Listed below are 17 crystals that contain manganese together with their density and mean nearest-neighbour distance. The values come from MACE-MPA-0 calculations performed in MACE 0.3.16. The mean atomic mass requires no calculation beyond the chemical formula of each crystal.

```
crystal      structure  density (g/cm³)  mean nearest-neighbour distance (Å)  mean atomic mass (u)
MnSiN2          Pna2_1             4.15                                 1.85                 27.76
La2MnZnO6          R-3             6.69                                 2.04                 49.41
Mn3GaN           Pm-3m             7.50                                 2.06                 49.71
LaMnO3             R-3             6.39                                 2.07                 48.37
MgMn3F8           Immm             3.52                                 2.09                 28.43
TiMnPb2O6       P4/mmm             8.25                                 2.12                 61.32
La2VMnO6        P4/mmm             6.43                                 2.13                 47.97
MnCdO2            Pmmm             6.52                                 2.33                 49.84
Mn2W          P6_3/mmc            12.98                                 2.46                 97.91
Mn3Ga2Co6Sn      P-3m1             8.68                                 2.47                 64.71
MgMn5Se3S3        P3m1             3.52                                 2.50                 52.67
Mn3Ge            Fm-3m             8.20                                 2.50                 59.36
TaMn2         P6_3/mmc            12.34                                 2.50                 96.94
MnFe2Ni7Ru2       Pmmm             9.13                                 2.52                 64.97
Mn5Co3NiPt        P4mm             9.21                                 2.53                 70.53
MnPtAs        P4_2/mmc             9.79                                 2.62                108.31
MnPtSb        P4_2/mmc             9.99                                 2.72                123.93
```

A higher mean atomic mass usually goes with a larger mean nearest-neighbour distance in this table. The trend does not hold for La2MnZnO6 and MgMn3F8. Although the mean atomic mass of La2MnZnO6 is higher (49.41 u compared with 28.43 u), its mean nearest-neighbour distance of 2.04 Å is smaller than the 2.09 Å of MgMn3F8. The mean nearest-neighbour distance is largest for MnPtSb and smallest for MnSiN2, with values of 2.72 Å and 1.85 Å respectively.